For 12 crystals of space group Pm, CP2K calculations at the PBE level give the density of states near the Fermi level, formation energy and volume per atom shown below.

```
crystal      DOS within 0.2 eV of the Fermi level (states/eV per atom)  formation energy (eV/atom)  volume per atom (Å³)
Al5Ni2Cu                                                           0.3                      -0.299                13.663
ZrHf3Si4                                                           0.2                      -0.873                17.301
HfTi2V2Si3                                                         0.8                      -0.390                14.984
Si5C3                                                              0.1                       0.268                12.809
Hf2NbNiSi4                                                         0.4                      -0.541                15.673
Zr2CoCu                                                            0.9                      -0.237                17.029
Ti3PtSi4                                                           0.6                      -0.575                14.984
TaNbS5                                                             0.6                      -0.626                24.691
Ti2V2NiSi3                                                         0.7                      -0.520                13.955
Pd3PtGe4                                                           0.3                      -0.435                16.889
ZrV3Si4                                                            0.8                      -0.480                14.456
Ni3PdPt2Si2                                                        0.5                      -0.450                12.988
```

Sorting by volume per atom leaves the density of states near the Fermi level without a clear pattern. ZrHf3Si4 and Zr2CoCu have nearly the same volume per atom (17.301 Å³ and 17.029 Å³) but clearly different densities of states near the Fermi level (0.2 states/eV per atom and 0.9 states/eV per atom). The highest density of states near the Fermi level belongs to Zr2CoCu (0.9 states/eV per atom), the lowest to Si5C3 (0.1 states/eV per atom). The 3 crystals that contain vanadium have a mean density of states near the Fermi level of 0.8 states/eV per atom. The others average 0.4 states/eV per atom. Calculations of this kind leave open whether all these crystals can be made. Some of them exist only on paper.